Comparing point defects in crystals that contain niobium by maximum shift of a host atom, defect formation energy and outward shift of the neighbours

The table below lists the maximum shift of a host atom, defect formation energy and outward shift of the neighbours of 13 point defects in crystals that contain niobium, all calculated with PET-MAD-S 1.6 in UPET 0.3.1.

```json
[
  {"crystal": "Hf2NbMoN4", "crystal structure": "P-6m2", "defect": "Mo-on-Hf antisite, cell of 32 atoms", "max. shift of a host atom (Å)": 0.06, "defect formation energy (eV)": 2.83, "mean outward shift of neighbours (Å)": -0.03},
  {"crystal": "HfTaNb4N6", "crystal structure": "Amm2", "defect": "N vacancy (next to 5 Nb and 1 Ta), cell of 23 atoms", "max. shift of a host atom (Å)": 0.04, "defect formation energy (eV)": 1.96, "mean outward shift of neighbours (Å)": -0.03},
  {"crystal": "TiNbRuMo", "crystal structure": "F-43m", "defect": "Ti-on-Mo antisite, cell of 32 atoms", "max. shift of a host atom (Å)": 0.04, "defect formation energy (eV)": -0.97, "mean outward shift of neighbours (Å)": 0.01},
  {"crystal": "TiNbAlC", "crystal structure": "P-3m1", "defect": "Nb-on-Ti antisite, cell of 32 atoms", "max. shift of a host atom (Å)": 0.03, "defect formation energy (eV)": 0.21, "mean outward shift of neighbours (Å)": 0.01},
  {"crystal": "NbB2", "crystal structure": "P6/mmm", "defect": "B vacancy, cell of 23 atoms", "max. shift of a host atom (Å)": 0.04, "defect formation energy (eV)": -0.65, "mean outward shift of neighbours (Å)": 0.03},
  {"crystal": "TaNbC2", "crystal structure": "P-6m2", "defect": "Nb vacancy, cell of 31 atoms", "max. shift of a host atom (Å)": 0.07, "defect formation energy (eV)": 5.04, "mean outward shift of neighbours (Å)": 0.04},
  {"crystal": "NbMoAs2", "crystal structure": "P-3m1", "defect": "As-on-Nb antisite (site 1 of 2), cell of 32 atoms", "max. shift of a host atom (Å)": 0.40, "defect formation energy (eV)": 3.36, "mean outward shift of neighbours (Å)": 0.05},
  {"crystal": "TiNbCN", "crystal structure": "C2/m", "defect": "Ti vacancy, cell of 31 atoms", "max. shift of a host atom (Å)": 0.14, "defect formation energy (eV)": 4.52, "mean outward shift of neighbours (Å)": 0.06},
  {"crystal": "NbCu2", "crystal structure": "cubic Laves", "defect": "Nb-on-Cu antisite, cell of 24 atoms", "max. shift of a host atom (Å)": 0.07, "defect formation energy (eV)": -0.16, "mean outward shift of neighbours (Å)": 0.06},
  {"crystal": "Zr3HfNb2N6", "crystal structure": "P-6m2", "defect": "Zr vacancy (site 1 of 2), cell of 47 atoms", "max. shift of a host atom (Å)": 0.08, "defect formation energy (eV)": 3.51, "mean outward shift of neighbours (Å)": 0.07},
  {"crystal": "HfNbCN", "crystal structure": "R3m", "defect": "Nb vacancy, cell of 27 atoms", "max. shift of a host atom (Å)": 0.13, "defect formation energy (eV)": 3.26, "mean outward shift of neighbours (Å)": 0.07},
  {"crystal": "Ti7NbN8", "crystal structure": "C2/m", "defect": "Ti vacancy (site 2 of 4), cell of 31 atoms", "max. shift of a host atom (Å)": 0.10, "defect formation energy (eV)": 3.12, "mean outward shift of neighbours (Å)": 0.07},
  {"crystal": "ZrNbO4", "crystal structure": "P-4m2", "defect": "Nb vacancy, cell of 23 atoms", "max. shift of a host atom (Å)": 0.41, "defect formation energy (eV)": 2.61, "mean outward shift of neighbours (Å)": 0.27}
]
```

As a general pattern, the maximum shift of a host atom tends to be larger where the outward shift of the neighbours is larger. Some crystals may not follow it. Exceptions do occur, such as the Zr vacancy in Zr3HfNb2N6 compared with the As-on-Nb antisite in NbMoAs2. With 0.07 Å against 0.05 Å, the Zr vacancy in Zr3HfNb2N6 has the larger outward shift of the neighbours, but its maximum shift of a host atom (0.08 Å) is smaller than that of the As-on-Nb antisite in NbMoAs2 (0.40 Å). For a further exception, take the Ti-on-Mo antisite in TiNbRuMo and the Mo-on-Hf antisite in Hf2NbMoN4. You would expect the Ti-on-Mo antisite in TiNbRuMo, with the larger outward shift of the neighbours of 0.01 Å against -0.03 Å, to follow the trend. Its maximum shift of a host atom, however, is smaller: 0.04 Å for the Ti-on-Mo antisite in TiNbRuMo compared with 0.06 Å for the Mo-on-Hf antisite in Hf2NbMoN4. The largest maximum shift of a host atom belongs to the Nb vacancy in ZrNbO4, at 0.41 Å. At the other end sits the Nb-on-Ti antisite in TiNbAlC, whose maximum shift of a host atom of 0.03 Å is the smallest in the table. A note on the defects: they are neutral, and their energies are for atoms exchanged with the pure elements.